### Fermi velocity and density of states near the Fermi level computed for crystals of space group P-3m1

Listed below are 7 crystals of space group P-3m1 with their Fermi velocity and density of states near the Fermi level, as calculated with RPBE in SIESTA. Before these calculations, all structures had been relaxed using PBEsol.

```
crystal  mean Fermi velocity (×10⁵ m/s)  DOS within 0.2 eV of the Fermi level (states/eV per atom)
Fe2Ni                              3.21                                                       0.89
CoCuSn2                            5.37                                                       0.64
In2Ni                              6.16                                                       0.59
HfTiN2                             4.46                                                       0.39
Al2Ni                              6.27                                                       0.39
CuAuSn2                           11.80                                                       0.32
NiSi2                              9.71                                                       0.29
```

The highest density of states near the Fermi level was calculated for Fe2Ni, at 0.89 states/eV per atom, and the lowest density of states near the Fermi level for NiSi2, at 0.29 states/eV per atom. The crystals with the higher Fermi velocity generally had the lower density of states near the Fermi level. The tendency did not hold for In2Ni and HfTiN2. With a higher Fermi velocity (6.16 ×10⁵ m/s against 4.46 ×10⁵ m/s), In2Ni nevertheless had the higher density of states near the Fermi level of the two (0.59 states/eV per atom against 0.39 states/eV per atom).